Table of basal-plane product of resistivity and mean free path and formation energy for crystals of space group I4/mmm

Using VASP 6.6.1, the basal-plane product of resistivity and mean free path and formation energy of 7 crystals of space group I4/mmm were calculated with r2SCAN. The results are tabulated below. Unlike the other columns, the mean atomic mass follows from the formula alone.

| crystal | mean atomic mass (u) | basal-plane product of resistivity and mean free path (×10⁻¹⁶ Ω m²) | formation energy (eV/atom) |
|---|---|---|---|
| TaPt2 | 190 | 14.1 | −0.8073 |
| TiH2 | 17 | 16.8 | −0.5471 |
| Pt2W | 191 | 31.4 | −0.2094 |
| Cu2Pt | 107 | 7.4 | −0.1355 |
| Cu2AgPt | 108 | 12.3 | −0.0651 |
| Al3W2 | 90 | 12.2 | 0.0660 |
| Cu2Ir | 106 | 5.3 | 0.1343 |

In general, the formation energy is lower where the basal-plane product of resistivity and mean free path is larger. One exception is given by Pt2W and TaPt2, with values of basal-plane product of resistivity and mean free path of 31.4 ×10⁻¹⁶ Ω m² and 14.1 ×10⁻¹⁶ Ω m² and values of formation energy of −0.2094 eV/atom and −0.8073 eV/atom. Here the crystal with the larger basal-plane product of resistivity and mean free path, Pt2W, has the higher formation energy. Averaged over the 3 crystals that contain copper, the basal-plane product of resistivity and mean free path is 8.3 ×10⁻¹⁶ Ω m². The remaining crystals average 18.6 ×10⁻¹⁶ Ω m².